### How crystals that contain mercury differ in transverse speed of sound, elastic constant C44 and elastic constant C33

Collected below are 19 crystals that contain mercury and their transverse speed of sound, elastic constant C44 and elastic constant C33, each value the result of a PET-OMat-S calculation in UPET 0.3.1.

\begin{tabular}{lrrrr}
\hline
crystal & structure & transverse speed of sound (km/s) & C44 (GPa) & C33 (GPa) \\
\hline
BeHgS2 & R3m & 2.223 & 30.1 & 158 \\
Zn3HgSeS3 & P3m1 & 2.162 & 21.7 & 118 \\
Mg5Hg2TeS6 & R3m & 2.101 & 14.7 & 84 \\
Zn2HgSe2S & I-4m2 & 2.014 & 34.1 & 75 \\
HgSnN2 & P3m1 & 2.000 & 30.0 & 194 \\
Mn4Hg2SeS5 & P3m1 & 1.814 & 14.7 & 86 \\
NaScInHg & P4/nmm & 1.760 & 35.4 & 56 \\
Zn3Hg5SeS7 & P3m1 & 1.750 & 18.3 & 102 \\
Cu2HgGeTe4 & I-42m & 1.698 & 25.9 & 58 \\
Cd3Hg2SeS4 & R3m & 1.689 & 14.3 & 83 \\
MgHgSe2 & P-4m2 & 1.659 & 22.1 & 52 \\
MgHgSe2 & P3m1 & 1.650 & 13.4 & 71 \\
Cd4HgSe4S & R3m & 1.644 & 13.2 & 75 \\
Cd3Hg3TeS5 & P3m1 & 1.594 & 13.8 & 80 \\
Hg2SeS & I-42d & 1.453 & 23.7 & 56 \\
Hg6Te3Se2S & P3m1 & 1.345 & 11.8 & 64 \\
MgTaHg6 & P-6m2 & 1.068 & 15.0 & 114 \\
HgTe & P3\_221 & 1.013 & 11.6 & 30 \\
Li2HgI4 & P-42m & 1.008 & 7.4 & 15 \\
\hline
\end{tabular}

Where the elastic constant C44 is higher, the transverse speed of sound is mostly higher too. Cu2HgGeTe4 and Mg5Hg2TeS6 go against this tendency. Cu2HgGeTe4 has the higher elastic constant C44 (25.9 GPa against 14.7 GPa), yet its transverse speed of sound is lower than that of Mg5Hg2TeS6: 1.698 km/s compared with 2.101 km/s. NaScInHg tops the list for elastic constant C44 with 35.4 GPa, while Li2HgI4 comes last with 7.4 GPa.